### Minimum optical phonon frequency, volume per atom and maximum zone-centre phonon frequency without LO shift for crystals of space group I4/mmm that contain selenium

The table lists the minimum optical phonon frequency, volume per atom and maximum zone-centre phonon frequency without LO shift of 9 crystals of space group I4/mmm that contain selenium, calculated with MACE-MPA-0 in MACE.

| crystal | min. optical phonon at Γ (cm⁻¹) | volume per atom (Å³) | max. phonon at Γ, no LO shift (cm⁻¹) |
|---|---|---|---|
| Zr3Hf2Se10 | −25.6 | 23.66 | 172.5 |
| Zr2HfSe6 | 31.0 | 23.68 | 173.7 |
| Zn4PbSe5 | −93.4 | 21.80 | 192.6 |
| Pb3SeO2 | −195.3 | 22.73 | 263.5 |
| SrLi2Nb2Se7 | −102.9 | 23.14 | 301.2 |
| SrLi2Ta2Se7 | −71.5 | 23.38 | 318.5 |
| Sr3SeO2 | −106.1 | 23.23 | 341.1 |
| Au2SeO2 | −188.6 | 13.89 | 456.1 |
| Cd5Se4O | −147.4 | 21.98 | 468.6 |

- The maximum zone-centre phonon frequency without LO shift ranges from 172.5 cm⁻¹ for Zr3Hf2Se10 to 468.6 cm⁻¹ for Cd5Se4O.
- The minimum optical phonon frequency mostly falls as the maximum zone-centre phonon frequency without LO shift rises, being lower in crystals whose maximum zone-centre phonon frequency without LO shift is higher.
- Against this, Sr3SeO2 has a higher maximum zone-centre phonon frequency without LO shift than Pb3SeO2 (341.1 cm⁻¹ against 263.5 cm⁻¹) but a higher minimum optical phonon frequency (−106.1 cm⁻¹ against −195.3 cm⁻¹).

Negative entries in the phonon table denote imaginary frequencies. Their presence shows that the structure is not stable in this form.